**Crystals of space group P-6m2 compared by formation energy, density of states near the Fermi level and volume per atom**

The following table gathers the formation energy, density of states near the Fermi level and volume per atom of 10 crystals of space group P-6m2. All values come from calculations with r2SCAN, carried out in VASP 6.6.1.

\begin{tabular}{lrrr}
\hline
crystal & formation energy (eV/atom) & DOS within 0.2 eV of the Fermi level (states/eV per atom) & volume per atom (Å³) \\
\hline
TaW2N3 & -0.536 & 0.4 & 10.4 \\
WMo3N4 & -0.384 & 0.5 & 10.2 \\
W2Mo3N5 & -0.345 & 0.6 & 10.2 \\
W4MoN5 & -0.230 & 0.5 & 10.2 \\
NbRuMoC & -0.210 & 0.6 & 13.3 \\
MgTaInC & -0.193 & 0.5 & 16.4 \\
TiAl6Co & -0.161 & 0.4 & 15.6 \\
TaCo6W & 0.017 & 0.9 & 11.4 \\
TaCo6Mo & 0.032 & 0.9 & 11.4 \\
Cd3BiSbAs2 & 0.138 & 0.2 & 34.1 \\
\hline
\end{tabular}

- We can see a general tendency here: where the volume per atom is larger, the formation energy is mostly higher as well.
- Looking closely, MgTaInC and TaCo6Mo do not fit the pattern. The volume per atom is 16.4 Å³ for MgTaInC and 11.4 Å³ for TaCo6Mo, while the formation energy is -0.193 eV/atom for MgTaInC and 0.032 eV/atom for TaCo6Mo, so the formation energy of MgTaInC is lower.
- We see the same kind of departure in TaW2N3 and W2Mo3N5. Of the two, TaW2N3 has the larger volume per atom, with 10.4 Å³ against 10.2 Å³ for W2Mo3N5, and yet the formation energy of TaW2N3, -0.536 eV/atom, is lower than that of W2Mo3N5, -0.345 eV/atom.